**Calculated densities of states near the Fermi level: crystals that contain boron**

Calculations with LDA in FLEUR gave densities of states near the Fermi level for 8 crystals that contain boron. The table collects the results. Before these calculations, all structures were relaxed with PBE. The mean atomic mass is taken from the formula, not from the calculations.

| crystal | mean atomic mass (u) | DOS within 0.2 eV of the Fermi level (states/eV per atom) |
|---|---|---|
| Mn6AlBSb (P-6) | 54 | 1.14 |
| Co2B (I4/mcm) | 43 | 1.13 |
| Ti6AlBSb (P-6) | 50 | 0.68 |
| CrCoNi2B4 (Pm) | 34 | 0.51 |
| NbGe2B (R3m) | 62 | 0.34 |
| ZrHf2BC2 (P3m1) | 81 | 0.24 |
| NbAlB4 (Pmmm) | 27 | 0.23 |
| HfB2 (P6/mmm) | 67 | 0.10 |

Of the crystals in the table, Mn6AlBSb has the highest density of states near the Fermi level, at 1.14 states/eV per atom. The lowest density of states near the Fermi level belongs to HfB2, at 0.10 states/eV per atom. In this table the mean atomic mass and the density of states near the Fermi level show no clear relation.